Table of band gap and electron affinity: films with (10-10) faces

The table below lists the band gap and electron affinity of 7 films with (10-10) faces, as calculated with PW91 in SIESTA 5.4.2. The calculations use structures that had previously been relaxed with PBE.

```
crystal            crystal structure             film  band gap (eV)  electron affinity (eV)
Si(10-10)                        R-3  6.1 Å, H-capped          1.494                    3.62
Hf3As2S3(10-10)                P-62m            6.2 Å          0.151                    3.25
AlGa5N6(10-10)                  P31m           14.4 Å          2.004                    3.85
Sc2GaN3(10-10)                 P-3m1            5.5 Å          2.037                    3.18
TiTl2As2S6(10-10)                P-3            5.7 Å          0.916                    3.90
Li3Al2GaO6(10-10)               P31m            9.3 Å          1.963                    3.98
CdTe(10-10)                 wurtzite            4.0 Å          1.877                    3.45
```

Of all the crystals listed, Li3Al2GaO6(10-10) has the largest electron affinity (3.98 eV) and Sc2GaN3(10-10) the smallest (3.18 eV). There is no obvious connection here between band gap and electron affinity.